**Crystals that contain cobalt: density of states near the Fermi level and net spin moment per atom**

For 13 crystals that contain cobalt, the density of states near the Fermi level and net spin moment per atom were calculated with LAK in VASP, and the results are collected below. The geometries were taken from an earlier relaxation with PBEsol, a method different from the one used here. The mean atomic mass needs no calculation of the crystal, since it follows from the formula alone. Whether each of these crystals can be made is not something these calculations can decide, and some of them have so far existed only on paper.

```
crystal      structure  DOS within 0.2 eV of the Fermi level (states/eV per atom)  mean atomic mass (u)  net moment per atom (μB)
CoPd              R-3m                                                      0.962                    83                     1.097
FeCoPdRh          Pmmm                                                      0.552                    81                     1.594
Fe3CoNiPt           Pm                                                      0.501                    80                     1.918
CoNiRu2           P2/m                                                      0.807                    80                     1.345
CoPdGe          P4/nmm                                                      0.419                    79                     0.311
Co7Pt             Fmm2                                                      0.671                    76                     1.653
Hf2CoNi3Si4       C222                                                      0.393                    70                     0.150
Co2NiCu2           R3m                                                      0.597                    61                     0.863
MnCoNi6         P4/mmm                                                      0.777                    58                     1.288
MnFeCo            I4mm                                                      0.499                    57                     2.510
Co3RuSi4            R3                                                      0.286                    49                     0.373
SrCoNO2         P4/mmm                                                      0.335                    39                     0.086
Sr2MnCoO6       P4/mmm                                                      0.367                    39                     0.630
```

The highest density of states near the Fermi level belongs to CoPd (0.962 states/eV per atom) and the lowest to Co3RuSi4 (0.286 states/eV per atom). The mean atomic mass and the density of states near the Fermi level largely go together: a higher mean atomic mass usually comes with a higher density of states near the Fermi level.

Fe3CoNiPt and MnCoNi6 provide a counterexample. The mean atomic mass of Fe3CoNiPt is higher (80 u against 58 u), but the density of states near the Fermi level of Fe3CoNiPt is lower (0.501 states/eV per atom against 0.777 states/eV per atom). Although the mean atomic mass of CoNiRu2 (80 u) is close to that of CoPdGe (79 u), their densities of states near the Fermi level differ clearly: 0.807 states/eV per atom against 0.419 states/eV per atom.